For 6 point defects in crystals that contain sulfur, the maximum shift of a host atom and gap between filled and empty levels were calculated with PBE+D3(BJ) in GPAW, and the table gathers the results.

| crystal | crystal structure | defect | max. shift of a host atom (Å) | gap between filled and empty levels (eV) |
|---|---|---|---|---|
| WMoS4 | R3m | H interstitial, cell of 25 atoms | 0.075 | 0.00 |
| W2Mo2TeS7 | P3m1 | Mo vacancy (next to 3 S and 3 Te), cell of 35 atoms | 0.209 | 0.00 |
| GaSBr | Pmmn | Br vacancy, cell of 23 atoms | 0.268 | 0.00 |
| SeS2 | C2 | Li interstitial, cell of 25 atoms | 0.613 | 0.14 |
| HfS2 | CdI2 type | S interstitial, cell of 28 atoms | 1.051 | 0.93 |
| ZrS2 | CdI2 type | O interstitial, cell of 28 atoms | 1.085 | 0.99 |

Sorting the table by maximum shift of a host atom reveals a broad trend: crystals with a larger maximum shift of a host atom mostly have a larger gap between filled and empty levels too.